## Properties of crystals of space group P3m1 that contain nitrogen: minimum direct gaps

For 11 crystals of space group P3m1 that contain nitrogen, the minimum direct gaps were computed with PBEsol using VASP, and the results are given in the table. For the relaxation of the structures, which was done first, PBE was used. As a quantity determined by the formula, the mean atomic mass is not among the calculated results.

| crystal | mean atomic mass (u) | minimum direct gap (eV) |
|---|---|---|
| GaAl3N4 | 26 | 3.1 |
| YAl3B2N6 | 23 | 2.5 |
| YScInN3 | 48 | 2.0 |
| AlGa5N6 | 38 | 1.9 |
| YAl2InN4 | 39 | 1.4 |
| Sc2GaInN4 | 41 | 1.3 |
| AlBPN | 21 | 1.2 |
| Al3InB2N6 | 25 | 1.0 |
| GaInB2N4 | 33 | 0.9 |
| B2PN | 17 | 0.9 |
| AlGaInN3 | 42 | 0.8 |

Knowing the minimum direct gap of a crystal in this table gives little indication of its mean atomic mass.